# Formation energy, bulk modulus and Debye temperature of crystals that contain oxygen

The formation energy, bulk modulus and Debye temperature given here for 15 crystals that contain oxygen are results of MACE-MPA-0 calculations run in MACE.

| crystal | structure | formation energy (eV/atom) | bulk modulus (GPa) | elastic Debye temperature (K) |
|---|---|---|---|---|
| Y2Si2O7 | P2_1/m | −3.3828 | 105 | 537.0 |
| BaCaTa2O6 | P4/mmm | −2.9569 | 175 | 389.4 |
| Sr3ZrTiRuO9 | P3m1 | −2.8629 | 151 | 520.0 |
| NbAlO4 | I4_1/a | −2.8437 | 178 | 442.1 |
| GdGaO3 | R3c | −2.7747 | 121 | 404.0 |
| BaZrSeO2 | P4/mmm | −2.5629 | 90 | 361.6 |
| Ba2ScBiO6 | Fm-3m | −2.5569 | 116 | 438.9 |
| Ca2AlRuO6 | Fm-3m | −2.4192 | 166 | 610.9 |
| Si3SnO8 | P2 | −2.4085 | 268 | 861.3 |
| Ti2SnPbO6 | P4/mmm | −2.3884 | 181 | 506.6 |
| HfSiGeSnO8 | Pmmm | −2.3505 | 198 | 593.9 |
| ZnCdSi4O10 | Amm2 | −2.3084 | 168 | 602.3 |
| Mg2ZnCdO4 | Amm2 | −2.0172 | 94 | 351.9 |
| Na6SbAsO8 | P23 | −1.7372 | 46 | 285.5 |
| SrAg4PbO4 | C2 | −0.9502 | 35 | 159.4 |

As a tendency, the bulk modulus increases with the Debye temperature. The tendency does not hold for Y2Si2O7 and BaCaTa2O6. Although Y2Si2O7 has a higher Debye temperature, 537.0 K against 389.4 K, its bulk modulus of 105 GPa is lower than the 175 GPa of BaCaTa2O6. The tendency likewise fails for Ca2AlRuO6 and Ti2SnPbO6. With 610.9 K, Ca2AlRuO6 exceeds Ti2SnPbO6 (506.6 K) in Debye temperature, yet the bulk modulus of Ca2AlRuO6 (166 GPa) is lower than that of Ti2SnPbO6 (181 GPa).